**Density, lattice parameter b and lattice parameter a of crystals of space group Pmmm that contain rhodium**

Below are density, lattice parameter b and lattice parameter a of 7 crystals of space group Pmmm that contain rhodium. The values come from PBEsol calculations run in the unnamed code. Mean atomic mass follows directly from composition and needs no calculation.

```json
[
  {"crystal": "RhIrWMo", "mean atomic mass (u)": 144, "density (g/cm³)": 16.48, "b (Å)": 3.868, "a (Å)": 3.8616},
  {"crystal": "InFe3Rh4", "mean atomic mass (u)": 87, "density (g/cm³)": 10.40, "b (Å)": 4.275, "a (Å)": 3.0372},
  {"crystal": "MnInNiRh", "mean atomic mass (u)": 83, "density (g/cm³)": 9.68, "b (Å)": 4.040, "a (Å)": 3.4447},
  {"crystal": "MnZnNiRh", "mean atomic mass (u)": 70, "density (g/cm³)": 9.39, "b (Å)": 4.028, "a (Å)": 3.0523},
  {"crystal": "MnGaNiRh", "mean atomic mass (u)": 72, "density (g/cm³)": 9.37, "b (Å)": 3.873, "a (Å)": 3.2960},
  {"crystal": "MnAlNiRh", "mean atomic mass (u)": 61, "density (g/cm³)": 8.02, "b (Å)": 3.946, "a (Å)": 3.1609},
  {"crystal": "Al4CoNi2Rh", "mean atomic mass (u)": 48, "density (g/cm³)": 6.69, "b (Å)": 5.763, "a (Å)": 2.8781}
]
```

Lattice parameter b ranges from 3.868 Å for RhIrWMo to 5.763 Å for Al4CoNi2Rh. A larger lattice parameter b generally goes with a smaller lattice parameter a, though not in every case. An exception: MnInNiRh has a larger lattice parameter b than MnAlNiRh (4.040 Å, 3.946 Å), while its lattice parameter a of 3.4447 Å is larger than the 3.1609 Å of MnAlNiRh. Down the group, lattice parameter b does not change in one direction: MnAlNiRh 3.946 Å, MnGaNiRh 3.873 Å, MnInNiRh 4.040 Å. Calculations of this kind leave open whether each crystal can be made. Some of them exist only on paper.